Overview of change in volume per atom and substitution energy in point defects in crystals that contain selenium

For 8 point defects in crystals that contain selenium, the change in volume per atom and substitution energy were calculated with LDA using CP2K, and the results are given below.

| crystal | crystal structure | defect | change in volume (%) | substitution energy (eV) |
|---|---|---|---|---|
| ZnInAsSe | R3m | Cd-doped, cell of 28 atoms | 1.43 | 0.10 |
| TeSe | P3_221 | I-doped, +1.6% biaxial strain in the (0001) plane, cell of 24 atoms | 1.20 | 0.21 |
| Sn2TeSeS2 | P3m1 | Sb-doped, −2% biaxial strain in the (0001) plane, cell of 24 atoms | 2.04 | 0.23 |
| Al2CdSe4 | I4_1/amd | Hg-doped, cell of 28 atoms | 0.15 | 0.66 |
| TiSn3Se8 | P-3m1 | Sb-doped, cell of 36 atoms | 0.24 | 0.69 |
| Ga2CuAsSe2 | I-4m2 | Sn-doped, cell of 54 atoms | 0.96 | 1.34 |
| CdHgSeS | P3m1 | P-doped, cell of 36 atoms | -0.84 | 1.78 |
| In2SeS | R3m | Sb-doped, cell of 32 atoms | 2.10 | 2.13 |

Of all entries, Sb-doped In2SeS has the highest substitution energy, 2.13 eV, and Cd-doped ZnInAsSe the lowest, 0.10 eV. The substitution energy does not follow the change in volume per atom in any clear way here. All defects are neutral. Their energies are given for atoms exchanged with the pure elements.